Maximum shift of a host atom and defect formation energy calculated for point defects in crystals that contain germanium

This memo collects calculated maximum shift of a host atom and defect formation energy for 11 point defects in crystals that contain germanium. The calculations were run with PBEsol in the unnamed plane-wave code.

```
crystal      crystal structure                                             defect  max. shift of a host atom (Å)  defect formation energy (eV)
Ge2BiSbTe5                  P1                  Bi interstitial, cell of 37 atoms                            0.4                           0.2
Ge2SnN4                 P2_1/m                       Sn vacancy, cell of 27 atoms                            0.5                           8.0
TaGe2                   P6_222                   H interstitial, cell of 28 atoms                            0.2                           0.8
Si4Ge3C                  P-43m                 Ge-on-C antisite, cell of 64 atoms                            0.4                          -1.6
Pd5PtSi2Ge                  Pm  Ge-on-Pd antisite (site 5 of 5), cell of 27 atoms                            0.2                           1.9
Sr2LiGe3                  Pnnm         Ge vacancy (4-fold site), cell of 47 atoms                            0.2                           1.7
SiGe3N4O2                   P1                   O interstitial, cell of 31 atoms                            0.5                           0.8
IrGeP                   Pmn2_1                 Ge-on-P antisite, cell of 24 atoms                            0.1                           1.1
Ge2BiSb3Te8                 P1                  Cu interstitial, cell of 29 atoms                            0.5                           0.5
FeGe                     P2_13                       Fe vacancy, cell of 31 atoms                            0.1                           0.6
ZrPtGe2                 Pmn2_1                  Zr interstitial, cell of 33 atoms                            2.0                           1.1
```

No consistent pattern links the defect formation energy to the maximum shift of a host atom here. The highest defect formation energy in the table belongs to the Sn vacancy in Ge2SnN4 (8.0 eV), and the lowest belongs to the Ge-on-C antisite in Si4Ge3C (-1.6 eV). The defects are neutral, and their energies are given for atoms exchanged with the pure elements.